Below are 6 crystals of space group P3m1, each with its elastic constant C12, density, elastic constant C13 and Young's modulus as calculated with PBEsol in ABINIT.

| crystal | C12 (GPa) | density (g/cm³) | C13 (GPa) | Young's modulus (GPa) |
|---|---|---|---|---|
| GaBP2 | 51.90 | 3.8 | 40.8 | 196.0 |
| Al3AsP2 | 53.02 | 2.8 | 43.6 | 110.9 |
| GaInBP3 | 58.74 | 4.2 | 48.6 | 116.1 |
| B2PN | 90.25 | 3.2 | 60.6 | 449.6 |
| YScInN3 | 111.63 | 6.4 | 97.1 | 265.4 |
| YScN2 | 149.64 | 4.4 | 97.2 | 136.5 |

The density ranges from 2.8 g/cm³ for Al3AsP2 up to 6.4 g/cm³ for YScInN3. Crystals with a higher density mostly have a higher elastic constant C12 too. GaBP2 and Al3AsP2 go against this. GaBP2 has the higher density, 3.8 g/cm³ to 2.8 g/cm³, while its elastic constant C12 of 51.90 GPa is lower than the 53.02 GPa of Al3AsP2. The 3 crystals that contain nitrogen have a mean density of 4.7 g/cm³. The others average 3.6 g/cm³.